### Calculated work function and density of states near the Fermi level for films that contain aluminium

The following 13 films that contain aluminium were calculated with r2SCAN in the unnamed code, and the table reports their work function and density of states near the Fermi level. Structural relaxation was carried out beforehand with PBE, and the resulting structures were used without further change.

```
crystal              crystal structure                    film  work function (eV)  DOS within 0.2 eV of the Fermi level (states/eV per atom)
AlFeCo2(110)                         –  8 Å, Al at the surface                4.68                                                      0.313
Al3Ni2Pt2Ge3(11-20)                  –  8 Å, Ge at the surface                4.79                                                      0.363
Al3Cu4AgPt2(010)                    Cm                   6.3 Å                4.56                                                      0.438
Al6Co(100)                        C2/m                   8.6 Å                4.18                                                      0.438
Al2AsP(11-20)                     R-3m                   5.5 Å                4.74                                                      0.452
HfNbAlC(10-10)                   P-3m1                  13.9 Å                3.92                                                      0.491
Al3Co3Ni2Pt2(11-20)                  –  8 Å, Co at the surface                4.48                                                      0.492
HfNbAl6(010)                      C2/m                   7.8 Å                4.23                                                      0.526
Nb2AlC(10-10)                 P6_3/mmc                  10.8 Å                4.06                                                      0.549
Ti3NbAl2C2(11-20)                 P3m1                   6.1 Å                3.30                                                      0.559
TiNbAlC(11-20)                  P6_3mc                   7.7 Å                3.35                                                      0.565
Ti4Al2CN(11-20)                  P-3m1                   4.5 Å                3.77                                                      0.739
TiAl2Ni(100)                    I4/mmm                   4.3 Å                4.27                                                      1.038
```

Of all entries, Al3Ni2Pt2Ge3(11-20) shows the largest work function (4.79 eV). At the other end stands Ti3NbAl2C2(11-20), with 3.30 eV. A larger work function usually goes with a lower density of states near the Fermi level in this table.

One departure concerns TiAl2Ni(100) and HfNbAlC(10-10). The work function is 4.27 eV for TiAl2Ni(100) and 3.92 eV for HfNbAlC(10-10), while the density of states near the Fermi level is 1.038 states/eV per atom and 0.491 states/eV per atom respectively, so the density of states near the Fermi level of TiAl2Ni(100) is higher despite the larger work function. Of the crystals in the table, 5 contain carbon. Their mean work function is 3.68 eV, while that of the rest is 4.49 eV. Although their work functions are almost equal, at 4.23 eV and 4.27 eV, HfNbAl6(010) and TiAl2Ni(100) differ markedly in density of states near the Fermi level: 0.526 states/eV per atom against 1.038 states/eV per atom.